The data cover 10 crystals that contain rhodium. For each one the table gives the maximum zone-centre phonon frequency without LO shift and volume per atom. We calculated them with LDA, using VASP.

\begin{tabular}{lrrr}
\hline
crystal & structure & max. phonon at Γ, no LO shift (cm⁻¹) & volume per atom (Å³) \\
\hline
RhIr3O8 & Cmmm & 792.28 & 10.3 \\
Li2GaRh & F-43m & 451.25 & 12.5 \\
MnRh & CsCl type & 239.55 & 12.9 \\
LiGa2Rh & Heusler & 399.92 & 13.1 \\
NbRh3 & Cu3Au type & 221.21 & 14.0 \\
Rh2WMo & P4/mmm & 228.21 & 14.1 \\
InRh & CsCl type & 183.91 & 15.9 \\
RhSn & NiAs type & 215.23 & 18.4 \\
YRh & CsCl type & 148.68 & 18.9 \\
HfRhBi & half-Heusler & 192.39 & 20.8 \\
\hline
\end{tabular}

The volume per atom is largest for HfRhBi and smallest for RhIr3O8. The values are 20.8 Å³ and 10.3 Å³. The table shows a trend. Where the maximum zone-centre phonon frequency without LO shift is higher, the volume per atom is mostly smaller. One exception is LiGa2Rh. It has a higher maximum zone-centre phonon frequency without LO shift than MnRh (399.92 cm⁻¹ against 239.55 cm⁻¹), but its volume per atom is larger (13.1 Å³ against 12.9 Å³).